Using PBEsol in GPAW 26.7.0, we obtain the maximum gap near the Fermi level and defect formation energy of 14 point defects in crystals that contain oxygen. The table below lists the results.

| crystal | crystal structure | defect | max. gap near the Fermi level (eV) | defect formation energy (eV) |
|---|---|---|---|---|
| ScIn2Cu3O6 | C2/m | In interstitial, cell of 37 atoms | 0.9 | 2.48 |
| PbGeO3 | C2/m | Ne interstitial, cell of 31 atoms | 1.3 | 1.51 |
| HfTi3O8 | Cmmm | O vacancy (site 3 of 3), cell of 23 atoms | 2.5 | 4.82 |
| HfTiO4 | P2_1 | O interstitial, cell of 25 atoms | 2.4 | 1.68 |
| BaSb2O6 | P-31m | Sb interstitial, cell of 28 atoms | 0.8 | 4.40 |
| Si3SnO8 | C2 | O vacancy (site 4 of 4), cell of 23 atoms | 3.8 | 3.53 |
| ZrHfO4 | I4_1/a | Hf vacancy, cell of 23 atoms | 3.6 | 16.66 |
| BaSrZrGeO6 | F-43m | Sr vacancy, cell of 39 atoms | 4.1 | 8.57 |
| K2TaNbO6 | Fm-3m | K vacancy, cell of 29 atoms | 1.7 | 4.51 |
| TiSn3O8 | Cmmm | Sn vacancy (site 2 of 2), cell of 23 atoms | 2.4 | 11.32 |
| ZrTiO4 | Pnc2 | Ti-on-Zr antisite, cell of 24 atoms | 2.9 | 1.41 |
| MgAl2O4 | Imma | Mg-on-Al antisite (4-fold site), cell of 28 atoms | 4.8 | 3.61 |
| MgSiO3 | C2/m | Mg vacancy, cell of 29 atoms | 4.2 | 7.74 |
| NaRhO2 | R-3m | Rh-on-Na antisite, −3% biaxial strain in the (0001) plane, cell of 28 atoms | 0.7 | 5.07 |

Comparing the defect formation energy with the maximum gap near the Fermi level, we see no consistent pattern in this table. Averaged over the 3 crystals that contain zirconium, the defect formation energy is 8.88 eV, compared with 4.61 eV for the rest. The defect formation energy is highest for the Hf vacancy in ZrHfO4, at 16.66 eV, and lowest for the Ti-on-Zr antisite in ZrTiO4, at 1.41 eV.

Defect energies refer to neutral defects, with atoms exchanged with the pure elements.